### Results for crystals that contain iron: volumes per atom

The table lists volumes per atom for 7 crystals that contain iron, calculated with PET-OMat-S in UPET. The column for mean atomic mass is computed from the formula alone.

```
crystal,structure,mean atomic mass (u),volume per atom (Å³)
FeNi3B2,Fmm2,42.26,8.8
MnFe4Ni2,R-3m,56.53,11.4
FeNi2Pd,Pmm2,69.91,12.3
TiAlFe2,Heusler,46.63,12.3
MnFeNi3Pd3,P4mm,75.77,13.0
FeNiGe2,Pmc2_1,64.95,13.4
ZnFeSb2,P-3m1,91.19,19.6
```

The data show a tendency for mean atomic mass to increase with volume per atom: entries with a larger volume per atom mostly have a higher mean atomic mass. TiAlFe2 and MnFe4Ni2 do not follow this tendency. TiAlFe2 has the larger volume per atom (12.3 Å³ against 11.4 Å³), but its mean atomic mass is lower (46.63 u against 56.53 u). The largest volume per atom in the table belongs to ZnFeSb2 (19.6 Å³), the smallest to FeNi3B2 (8.8 Å³).